The table lists change in volume per atom, distance to the site's neighbours and substitution energy for 9 indium-doped crystals. All values were calculated with MACE-MPA-0+D3(BJ) in MACE 0.3.16.

| crystal | crystal structure | defect | change in volume (%) | mean distance to neighbours (Å) | substitution energy (eV) |
|---|---|---|---|---|---|
| Be3CdO4 | Pm | In-doped, cell of 32 atoms | -0.024 | 2.1227 | -0.383 |
| ZnS | zinc blende | In-doped, cell of 32 atoms | 1.358 | 2.4739 | 0.641 |
| GaP | R-3m | In-doped, cell of 52 atoms | 0.829 | 2.5321 | 0.693 |
| Al2AsP | P3m1 | In-doped, cell of 36 atoms | 1.129 | 2.5926 | 0.767 |
| MgZn2O3 | R3 | In-doped, cell of 24 atoms | 3.131 | 2.0961 | 0.900 |
| Si3Ge3N8 | R3 | In-doped, cell of 28 atoms | 2.851 | 2.0880 | 2.042 |
| MgZnCl4 | C2/m | In-doped, +1.6% biaxial strain in the (100) plane, cell of 36 atoms | 1.778 | 2.5650 | 2.916 |
| SiC | zinc blende | In-doped, cell of 54 atoms | 1.800 | 2.1069 | 3.442 |
| Al2O3 | R-3c | In-doped, cell of 40 atoms | 3.183 | 2.1173 | 4.905 |

The change in volume per atom ranges from -0.024 % for In-doped Be3CdO4 to 3.183 % for In-doped Al2O3. The table shows a tendency: a larger change in volume per atom goes mostly with a higher substitution energy. Against the trend, In-doped MgZn2O3 has a larger change in volume per atom than In-doped MgZnCl4, 3.131 % against 1.778 %, and a substitution energy that is lower, 0.900 eV against 2.916 eV. Nearly equal change in volume per atom (3.131 % for In-doped MgZn2O3, 3.183 % for In-doped Al2O3) comes here with clearly different substitution energy, 0.900 eV against 4.905 eV. Energies are for neutral defects, with atoms taken from or given to the pure elements.